Crystals of space group Amm2 compared by densities of states near the Fermi level

I ran r2SCAN+rVV10 calculations in VASP 6.6.1 for 13 crystals of space group Amm2, and the table collects the resulting densities of states near the Fermi level. The geometries were relaxed beforehand, using PBE. The mean atomic mass is not a result of the calculations. I read it off the formula.

```
crystal      mean atomic mass (u)  DOS within 0.2 eV of the Fermi level (states/eV per atom)
YScSb4                     103.48                                                      0.484
Cu2AuSn                    110.69                                                      0.271
SrZrGaSb                    92.58                                                      0.593
Zn3TlPt3Sn                 138.06                                                      0.263
Ag2AuSn                    132.85                                                      0.264
Co5Ir                       81.15                                                      0.842
HfWSi4                      79.11                                                      0.508
Zn3GaPt3Sn                 121.23                                                      0.286
HfTiSi4                     56.45                                                      0.210
TiNbSi4                     42.19                                                      0.394
TaW2CN2                     98.11                                                      0.325
Zn3AlPt3Sn                 115.88                                                      0.278
Ni3Pd2PtSi3                 74.25                                                      0.239
```

I looked for a link between the mean atomic mass and the density of states near the Fermi level in these crystals and did not find a clear one.